Calculated mean nearest-neighbour distance, formation energy and density of crystals that contain platinum

The table lists the mean nearest-neighbour distance, formation energy and density of 10 crystals that contain platinum, calculated with PBEsol in the unnamed code. Mean atomic masses are derived from the formulas, not from the calculations.

\begin{tabular}{lrrrrr}
\hline
crystal & structure & mean nearest-neighbour distance (Å) & mean atomic mass (u) & formation energy (eV/atom) & density (g/cm³) \\
\hline
LaPd3Pt2 & P6/mmm & 2.75 & 141 & -0.61 & 12.97 \\
TiAu3Pt5 & Imm2 & 2.73 & 179 & -0.32 & 19.14 \\
CoPt2 & I4/mmm & 2.60 & 150 & -0.09 & 18.19 \\
Al8Ag3Au4Pt & P1 & 2.59 & 95 & -0.37 & 9.52 \\
Ta8Ni3Pt & Ibam & 2.54 & 152 & -0.30 & 15.98 \\
MnFe2Ni12Pt & R-3m & 2.47 & 67 & -0.07 & 10.10 \\
Ni2PdPtGe4 & Pm & 2.39 & 89 & -0.44 & 10.09 \\
NiPtSi & I-4m2 & 2.37 & 94 & -0.63 & 11.37 \\
Co3PtSi3Ge & R3 & 2.37 & 66 & -0.51 & 9.31 \\
CoNiPt2Si4 & Pm & 2.31 & 78 & -0.70 & 9.73 \\
\hline
\end{tabular}

Of the crystals listed, TiAu3Pt5 has the highest density (19.14 g/cm³) and Co3PtSi3Ge the lowest (9.31 g/cm³). The table shows a broad positive relation between mean atomic mass and density: a higher mean atomic mass usually accompanies a higher density. The trend does not hold for Al8Ag3Au4Pt relative to MnFe2Ni12Pt: mean atomic mass 95 u against 67 u, density 9.52 g/cm³ against 10.10 g/cm³. The crystal with the higher mean atomic mass thus has the lower density. The crystal Al8Ag3Au4Pt has the heavier atoms, yet it is the less dense of the two. This follows from the larger volume per atom of Al8Ag3Au4Pt: 16.6 Å³, against 11.0 Å³ for MnFe2Ni12Pt.